## Calculated density, lattice parameter a and band gap for crystals with the cubic perovskite structure

Listed here are 11 crystals with the cubic perovskite structure together with their density, lattice parameter a and band gap. The values come from AM05 calculations run in VASP. Unlike the other columns, the mean atomic mass is taken from the formula, not calculated.

```
crystal  density (g/cm³)  a (Å)  band gap (eV)  mean atomic mass (u)
SrPbO3             7.335   4.27          0.000                    69
AlGaO3             4.998   3.64          0.000                    29
AlInO3             6.323   3.68          0.000                    38
PbTiO3             8.369   3.92          1.548                    61
NbPbO3             8.638   4.06          0.000                    70
YAlO3              5.472   3.68          2.821                    33
SrTiO3             5.119   3.90          1.782                    37
TaAgO3             9.035   3.96          1.694                    67
LaCrO3             6.934   3.85          0.000                    48
BaTiO3             6.088   3.99          1.692                    47
CaTiO3             3.953   3.85          1.831                    27
```

Of all entries, CaTiO3 shows the lowest density, 3.953 g/cm³, while TaAgO3 shows the highest, 9.035 g/cm³. As a rule, the density is higher where the mean atomic mass is higher, though the trend is not strict.

One exception is SrPbO3. Its mean atomic mass of 69 u is higher than the 61 u of PbTiO3, but its density, 7.335 g/cm³, is lower than that of PbTiO3, 8.369 g/cm³. SrPbO3 has heavier atoms than PbTiO3, yet it is less dense. This is explained by its volume per atom of 15.522 Å³, compared with 12.027 Å³, as density is mass over volume per atom. The mean density is 8.114 g/cm³ among the 3 crystals that contain lead and 5.990 g/cm³ among those that do not. In the series CaTiO3 3.953 g/cm³, SrTiO3 5.119 g/cm³, BaTiO3 6.088 g/cm³, only one element changes, moving down its group, and the density rises at each step.